## Calculated values of layer spacing, energy above the bulk and mean nearest-neighbour distance for sheets that contain zirconium

For 10 sheets that contain zirconium, the table gives the layer spacing, energy above the bulk and mean nearest-neighbour distance. The values come from calculations with PET-MAD-S 1.6+D3(BJ), carried out in UPET 0.3.1.

```
crystal         form  layer spacing (Å)  energy above the bulk (J/m²)  mean nearest-neighbour distance (Å)
ZrHf4S10    2 layers              5.834                         0.358                               2.5421
ZrSnS4      2 layers              5.891                         0.336                               2.5667
ZrS2        3 layers              5.785                         0.373                               2.5670
ZrHf3Se4S4  2 layers              6.059                         0.338                               2.5835
ZrSnSe3S    2 layers              6.173                         0.328                               2.6454
ZrHf2Se6    2 layers              6.190                         0.344                               2.6657
ZrHfSe4     2 layers              6.175                         0.343                               2.6678
Zr2HfSe6    3 layers              6.157                         0.341                               2.6701
ZrSe2       4 layers              6.123                         0.347                               2.6890
ZrTe5       3 layers              7.314                         0.290                               2.8838
```

At 7.314 Å, the layer spacing of ZrTe5 is the largest in the table. At the other end stands ZrS2, with 5.785 Å. On the whole, the crystals with the larger layer spacing are also those with the larger mean nearest-neighbour distance. One exception is ZrHf2Se6. Its layer spacing of 6.190 Å exceeds the 6.123 Å of ZrSe2, but its mean nearest-neighbour distance (2.6657 Å) is smaller than that of ZrSe2 (2.6890 Å). The 5 crystals that contain sulfur have a mean layer spacing of 5.948 Å. The others average 6.392 Å.